Table of density of states near the Fermi level and maximum atomic spin moment for crystals that contain platinum

We consider 12 crystals that contain platinum. Their density of states near the Fermi level and maximum atomic spin moment were calculated with SIESTA at the revPBE level and are listed below. Before the present calculations, all structures were relaxed with PBEsol. Unlike the other columns, the mean atomic mass is not calculated but taken from the formula.

| crystal | structure | mean atomic mass (u) | DOS within 0.2 eV of the Fermi level (states/eV per atom) | max. spin moment of an atom (μB) |
|---|---|---|---|---|
| Ni2PdPt | Pmmm | 105 | 1.442 | 0.8 |
| NiPt | P4/mmm | 127 | 1.391 | 0.7 |
| FeNi6Pt | P4/mmm | 75 | 1.180 | 2.9 |
| Co2PdPt | Pmmm | 105 | 1.150 | 1.9 |
| Mn2Fe5Pt | Amm2 | 73 | 1.058 | 2.5 |
| Fe3Pt | Cu3Au type | 91 | 1.046 | 2.7 |
| CoPtW6 | Pm-3 | 170 | 1.031 | 1.1 |
| Fe3CoNiPt | P4mm | 80 | 0.883 | 2.8 |
| Fe2Co2NiPt | Amm2 | 81 | 0.819 | 2.8 |
| Fe3Pt | P4/mmm | 91 | 0.815 | 2.9 |
| CoCu2Pt3 | P3m1 | 129 | 0.715 | 1.9 |
| Fe5Ni2Pt3 | P4/mmm | 98 | 0.697 | 2.9 |

Although the mean atomic mass is almost equal for NiPt (127 u) and CoCu2Pt3 (129 u), the maximum atomic spin moment differs markedly, at 0.7 μB against 1.9 μB. A tendency can be seen in the table: a higher mean atomic mass mostly comes with a smaller maximum atomic spin moment. Compare Fe5Ni2Pt3 with Mn2Fe5Pt. The mean atomic mass is higher for Fe5Ni2Pt3 (98 u, against 73 u), while the maximum atomic spin moment of Fe5Ni2Pt3 is larger (2.9 μB, against 2.5 μB). The tendency is also not followed by Fe3Pt (P4/mmm) and Fe3CoNiPt. In this pair it is Fe3Pt (P4/mmm) that has the higher mean atomic mass, at 91 u compared with 80 u for Fe3CoNiPt. Its maximum atomic spin moment, however, is larger, amounting to 2.9 μB as against 2.8 μB. A mean maximum atomic spin moment of 2.8 μB is found for the 7 crystals that contain iron, compared with 1.3 μB for the rest.